For 6 point defects in crystals that contain tellurium I calculated the maximum shift of a host atom and gap between filled and empty levels with r2SCAN+D3(BJ), running the calculations in VASP. The results are in the table that follows.

| crystal | crystal structure | defect | max. shift of a host atom (Å) | gap between filled and empty levels (eV) |
|---|---|---|---|---|
| Bi2Sb2Te5Se | R3m | Bi-on-Sb antisite (next to 6 Te), cell of 30 atoms | 0.08 | 0.44 |
| In2TeSe | P-3m1 | Xe interstitial, cell of 33 atoms | 2.48 | 0.36 |
| BiSb3Te6 | R3m | Te vacancy (site 2 of 6), cell of 29 atoms | 0.35 | 0.30 |
| W2Mo2TeS7 | P3m1 | Mo vacancy (next to 3 S and 3 Te), cell of 35 atoms | 0.21 | 0.00 |
| PbBi4Te7 | P-3m1 | Pb interstitial, cell of 37 atoms | 0.51 | 0.00 |
| W2TeSeS2 | P3m1 | W vacancy (next to 3 S and 3 Se), cell of 23 atoms | 0.14 | 0.00 |

In this table I see no clear relation between the maximum shift of a host atom and the gap between filled and empty levels.